I ran r2SCAN+D3(BJ) calculations in VASP for 10 crystals of space group Imm2 that contain selenium, and the table collects the resulting formation energy and mean nearest-neighbour distance. The mean atomic mass is not a result of the calculations. I read it off the formula.

```
crystal	formation energy (eV/atom)	mean atomic mass (u)	mean nearest-neighbour distance (Å)
Mo2TeSe3	-0.627	92.74	2.56
W3SnSe8	-0.353	108.50	2.55
TaW3Se8	-0.683	113.69	2.54
NbW3Se8	-0.699	106.35	2.54
WMo3Se8	-0.719	91.95	2.53
VW3Se8	-0.648	102.85	2.51
WSeS	-0.797	98.29	2.44
WMo3Se2S6	-0.948	68.50	2.42
As4TeSeS4	-0.024	63.45	2.33
AgSe2N	0.544	69.95	1.89
```

If I sort the table by mean nearest-neighbour distance, Mo2TeSe3 comes out on top at 2.56 Å and AgSe2N at the bottom at 1.89 Å. I see a general tendency for the mean nearest-neighbour distance to be larger when the mean atomic mass is higher. It is a tendency, not a law. TaW3Se8 and Mo2TeSe3 break the pattern. With 113.69 u, TaW3Se8 has the higher mean atomic mass (against 92.74 u for Mo2TeSe3), while its mean nearest-neighbour distance of 2.54 Å is smaller than the 2.56 Å of Mo2TeSe3. A second exception involves WSeS and WMo3Se8: WSeS has the higher mean atomic mass (98.29 u against 91.95 u), yet its mean nearest-neighbour distance of 2.44 Å is smaller than the 2.53 Å of WMo3Se8.